**Survey of density, formation energy and mean nearest-neighbour distance across crystals that contain germanium**

This section reports calculated density, formation energy and mean nearest-neighbour distance for 6 crystals that contain germanium. All values come from PET-OMat-S calculations carried out in UPET.

```json
[
  {"crystal": "Si4Ge (R3m)", "density (g/cm³)": 2.927, "formation energy (eV/atom)": 0.01, "mean nearest-neighbour distance (Å)": 2.375},
  {"crystal": "Na2ZnGe (F-43m)", "density (g/cm³)": 3.848, "formation energy (eV/atom)": -0.03, "mean nearest-neighbour distance (Å)": 2.954},
  {"crystal": "Si3Ge5C2 (Cm)", "density (g/cm³)": 4.493, "formation energy (eV/atom)": 0.34, "mean nearest-neighbour distance (Å)": 2.090},
  {"crystal": "Ge3Sn (P3m1)", "density (g/cm³)": 5.167, "formation energy (eV/atom)": 0.05, "mean nearest-neighbour distance (Å)": 2.562},
  {"crystal": "TiPdGe (P4/nmm)", "density (g/cm³)": 7.808, "formation energy (eV/atom)": -0.45, "mean nearest-neighbour distance (Å)": 2.584},
  {"crystal": "Ru4GePb (P-6)", "density (g/cm³)": 11.597, "formation energy (eV/atom)": 0.46, "mean nearest-neighbour distance (Å)": 2.511}
]
```

The mean nearest-neighbour distance ranges from 2.090 Å for Si3Ge5C2 up to 2.954 Å for Na2ZnGe. On balance, a larger mean nearest-neighbour distance goes with a lower formation energy in this set. One departure from the trend involves Na2ZnGe and TiPdGe. The mean nearest-neighbour distance is 2.954 Å for Na2ZnGe and 2.584 Å for TiPdGe, whereas the formation energy is -0.03 eV/atom and -0.45 eV/atom respectively, so the formation energy of Na2ZnGe is higher despite its larger mean nearest-neighbour distance. Comparing Ge3Sn with TiPdGe shows that similar mean nearest-neighbour distances (2.562 Å, 2.584 Å) can coexist with quite different formation energies (0.05 eV/atom, -0.45 eV/atom).